## Crystals that contain barium and their bulk modulus, Debye temperature and Grüneisen parameter

This section treats 9 crystals that contain barium. The table gives their bulk modulus, Debye temperature and Grüneisen parameter, each computed with PBEsol in Quantum ESPRESSO.

| crystal | structure | bulk modulus (GPa) | elastic Debye temperature (K) | Grüneisen parameter at 300 K |
|---|---|---|---|---|
| Ba2SrAl3Si3H3 | R3 | 53.9 | 406.04 | 1.148 |
| BaSr3O4 | Pm-3m | 88.6 | 392.72 | 1.820 |
| BaAl4 | I4/mmm | 55.8 | 361.46 | 1.413 |
| Ba2SrAl3Ge3H3 | R3 | 51.4 | 358.28 | 1.188 |
| BaSi2 | CdI2 type | 57.8 | 340.24 | 1.160 |
| BaSr3S4 | Pm-3m | 51.2 | 309.36 | 1.480 |
| Ba4TeS3 | Pm-3m | 42.2 | 228.75 | 1.663 |
| Ba2PCl | R-3m | 30.9 | 208.00 | 1.542 |
| BaZn | CsCl type | 26.1 | 196.19 | 1.057 |

For the Debye temperature, Ba2SrAl3Si3H3 marks the upper end of the table at 406.04 K, and BaZn marks the lower end at 196.19 K. The table shows a general tendency for the bulk modulus to rise as the Debye temperature rises. Ba2SrAl3Si3H3 and BaSi2 depart from the trend. With a Debye temperature of 406.04 K, Ba2SrAl3Si3H3 exceeds BaSi2 (340.24 K), yet the bulk modulus of Ba2SrAl3Si3H3, 53.9 GPa, is lower than that of BaSi2, 57.8 GPa. The 4 crystals that contain strontium have a mean Debye temperature of 366.60 K, the others one of 266.93 K.